For 6 crystals of space group P2_1 that contain germanium, the table reports the density, formation energy and lattice parameter b as calculated with r2SCAN+rVV10 in the unnamed plane-wave code.

\begin{tabular}{lrrr}
\hline
crystal & density (g/cm³) & formation energy (eV/atom) & b (Å) \\
\hline
NiRuGe2 & 9.54 & -0.2575 & 4.7710 \\
Ru2SiGe & 9.28 & -0.4638 & 4.7679 \\
Pd2SiGe & 8.51 & -0.3225 & 4.6425 \\
Co2SiGe & 8.12 & -0.2667 & 4.4677 \\
Ni2SiGe & 7.64 & -0.2236 & 4.5133 \\
GeSnF4 & 4.59 & -2.3263 & 4.5855 \\
\hline
\end{tabular}

The table shows a tendency for the density to be higher when the lattice parameter b is larger. Against the trend, the density of GeSnF4 is lower than that of Co2SiGe, 4.59 g/cm³ against 8.12 g/cm³, although its lattice parameter b is larger, 4.5855 Å against 4.4677 Å. At 4.7710 Å, the lattice parameter b of NiRuGe2 is the largest in the table. The smallest lattice parameter b belongs to Co2SiGe, with 4.4677 Å.